This page collects mean nearest-neighbour distance and surface energy for 15 films that contain selenium. All values come from PET-OMAD-S calculations in UPET.

```
crystal	crystal structure	film	mean nearest-neighbour distance (Å)	surface energy (J/m²)
HgSe(110)	zinc blende	8.7 Å	2.58	0.17
GaIn2Te2Se(11-20)	P3m1	4.2 Å	2.73	0.24
GaCuSeS(11-20)	P3m1	5.9 Å	2.29	0.25
Pb4Te2SeS(010)	C2/m	4.4 Å	2.83	0.25
Ge3TeSeS(11-20)	P3m1	7.9 Å	2.55	0.26
Sc2GeTe2Se2(100)	Imm2	8.4 Å	2.66	0.29
ZnCdTeSe(11-20)	R3m	6.5 Å	2.50	0.34
HgGeSe2(100)	Pmn2_1	7.8 Å	2.43	0.35
Cu2GeSe3(100)	Imm2	6.0 Å	2.35	0.37
Zn2Cd3Se2S3(11-20)	R3m	6.1 Å	2.38	0.43
Bi2SeO2(101)	I4/mmm	3.7 Å	2.27	0.43
Ge3Sn3Te3SeS2(010)	Cm	6.2 Å	2.59	0.46
Pb7SeS6(100)	C2/m	8.6 Å	2.72	0.47
Pb3TeSeS(11-20)	P3m1	6.5 Å	2.78	0.52
Zn4TeSe2S(100)	I-42m	14.2 Å	2.35	0.83
```

In this table, surface energy and mean nearest-neighbour distance show no clear relation.